## Minimum optical phonon frequency, elastic constant C33 and electron mean free path at 300 K of crystals of space group P3m1

This table lists 6 crystals of space group P3m1. For each one it gives the minimum optical phonon frequency, elastic constant C33 and electron mean free path at 300 K. All values were calculated with PBEsol in the unnamed code.

| crystal | min. optical phonon at Γ (cm⁻¹) | C33 (GPa) | electron mean free path at 300 K (nm) |
|---|---|---|---|
| InAuPd2 | 49.41 | 244 | 10.47 |
| HfTa3Al2C2 | 61.89 | 323 | 8.78 |
| Al2RhIr | 65.18 | 392 | 6.29 |
| NbMoSiC | 174.61 | 432 | 1.59 |
| Zr2NbCN2 | 142.86 | 465 | 4.08 |
| HfMoPC | 131.12 | 514 | 3.55 |

Now compare the electron mean free path at 300 K with the minimum optical phonon frequency. A longer electron mean free path at 300 K mostly comes with a lower minimum optical phonon frequency. The trend isn't perfect. Compare Zr2NbCN2 with HfMoPC. Electron mean free path at 300 K: 4.08 nm and 3.55 nm. Minimum optical phonon frequency: 142.86 cm⁻¹ and 131.12 cm⁻¹. So Zr2NbCN2 has the longer electron mean free path at 300 K, but its minimum optical phonon frequency is higher. For the electron mean free path at 300 K, the two ends are InAuPd2 at 10.47 nm and NbMoSiC at 1.59 nm.